This table contains formation energy, mean nearest-neighbour distance and density of 12 crystals of space group Pmc2_1, computed at the PBEsol level with VASP.

```
crystal     formation energy (eV/atom)  mean nearest-neighbour distance (Å)  density (g/cm³)
TiAl2Pt                        -0.6099                                2.662              8.2
ScTaGa2Pd2                     -0.5979                                2.579             10.0
ScTaGa2Pt2                     -0.7520                                2.577             13.0
VPdPtSi                        -0.4007                                2.517             11.3
ZrRuSi2                        -0.6133                                2.489              6.6
CoAgGe2                        -0.0679                                2.400              8.6
In2AsN                          0.0131                                2.292              6.3
CoNi3Si4                       -0.6139                                2.257              6.2
Ga2AsN                         -0.2487                                2.096              5.8
MgSnO2                         -1.9644                                1.977              4.3
NbWO5                          -2.3133                                1.843              4.9
AlCoNO                         -1.1208                                1.839              4.5
```

In general, the mean nearest-neighbour distance is larger where the density is higher. One exception is given by VPdPtSi and TiAl2Pt, with values of density of 11.3 g/cm³ and 8.2 g/cm³ and values of mean nearest-neighbour distance of 2.517 Å and 2.662 Å. Here the crystal with the higher density, VPdPtSi, has the smaller mean nearest-neighbour distance. At the top of the range in mean nearest-neighbour distance stands TiAl2Pt with 2.662 Å. At the bottom stands AlCoNO with 1.839 Å.

It is not shown by these calculations whether all of the crystals can be made. Some are known only on paper.